Below are the calculated mean nearest-neighbour distance, density of states near the Fermi level and maximum zone-centre phonon frequency without LO shift of 9 crystals that contain aluminium. All values were obtained with PBE in VASP 6.6.1.

```
crystal             mean nearest-neighbour distance (Å)  DOS within 0.2 eV of the Fermi level (states/eV per atom)  max. phonon at Γ, no LO shift (cm⁻¹)
TaAl3 (I4/mmm)                                   2.7284                                                      0.164                                   349
La2AlCu (P4/mmm)                                 3.2146                                                      0.872                                   213
Al2In (I4/mmm)                                   2.9127                                                      0.415                                   252
ZnAl3 (Cu3Au type)                               2.8431                                                      0.372                                   290
AlAu (R-3m)                                      2.7093                                                      0.355                                   230
AlBi3N4 (P-43m)                                  2.1185                                                      0.365                                   530
Al4RhRu3 (Im-3m)                                 2.5994                                                      0.710                                   349
AlInCu2 (P2/m)                                   2.6448                                                      0.342                                   289
Al2CuAg (Imm2)                                   2.6608                                                      0.256                                   313
```

As a rule, though with exceptions, the crystals with a larger mean nearest-neighbour distance have a lower maximum zone-centre phonon frequency without LO shift. TaAl3 and AlInCu2 run against this tendency: TaAl3 has the larger mean nearest-neighbour distance (2.7284 Å against 2.6448 Å), yet its maximum zone-centre phonon frequency without LO shift is higher (349 cm⁻¹ against 289 cm⁻¹).